# Calculated mean nearest-neighbour distance, density and density of states near the Fermi level of crystals of two elements

Using VASP 6.6.1 at the MS-PBEl level, the mean nearest-neighbour distance, density and density of states near the Fermi level were obtained for 13 crystals of two elements. They are listed below.

```
crystal,structure,mean nearest-neighbour distance (Å),density (g/cm³),DOS within 0.2 eV of the Fermi level (states/eV per atom)
NbB2,P6/mmm,2.01,6.87,0.334
AlNi4,I4/m,2.44,7.98,1.429
NbMo5,P4/mmm,2.74,9.95,0.554
NbO2,P4_2/mnm,2.01,5.83,0.439
V2Al,I4/mmm,2.58,5.02,0.864
AlPt4,I4/m,2.72,18.22,1.067
ZrTe,Pnma,2.87,7.46,0.401
ZnSe,rock salt,2.67,6.29,0.327
Ru3Si2,P-3m1,2.43,8.64,1.013
MnB2,P6/mmm,1.90,5.61,0.301
BaSi2,CdI2 type,2.74,4.17,0.251
RuMo,P-3m1,2.68,11.17,1.005
PdRu,P-3m1,2.66,12.23,1.283
```

Where the density is higher, the density of states near the Fermi level is mostly higher too. Compare NbB2 with V2Al: the density is 6.87 g/cm³ and 5.02 g/cm³ respectively, so NbB2 has the higher density, yet its density of states near the Fermi level is lower (0.334 states/eV per atom against 0.864 states/eV per atom). The extremes of density are AlPt4 with 18.22 g/cm³ and BaSi2 with 4.17 g/cm³.